Table of band gaps for crystals that contain gallium

Band gaps were calculated for 11 crystals that contain gallium with WC in FLEUR MaX-R8.1 and are collected below. Geometry from a prior relaxation with LDA. The mean atomic mass needs no calculation and is given from the formula. Band gaps calculated with WC are usually smaller than measured ones.

| crystal | structure | mean atomic mass (u) | band gap (eV) |
|---|---|---|---|
| GaAgO2 | P6_3/mmc | 52 | 0.803 |
| GaAlN2 | P-4m2 | 31 | 2.942 |
| ScGa5N6 | P3m1 | 40 | 2.189 |
| AlGaO3 | R3c | 29 | 4.143 |
| GaAlSb2 | P-4m2 | 85 | 0.431 |
| GaInO2 | P6_3/mmc | 54 | 0.000 |
| LiGaO2 | P6_3/mmc | 27 | 2.896 |
| GaAlAs2 | P-4m2 | 62 | 1.056 |
| AlGaIn2O6 | P-6m2 | 42 | 2.021 |
| Ga3SbAsP | Imm2 | 73 | 0.358 |
| NaGaF4 | R-3m | 28 | 4.635 |

Of all entries, NaGaF4 has the largest band gap and GaInO2 the smallest (4.635 eV and 0.000 eV). Where the mean atomic mass is higher, the band gap is mostly smaller. AlGaO3 and LiGaO2 go against the trend. Mean atomic mass: 29 u and 27 u. Band gap: 4.143 eV and 2.896 eV, so the band gap of AlGaO3 is larger.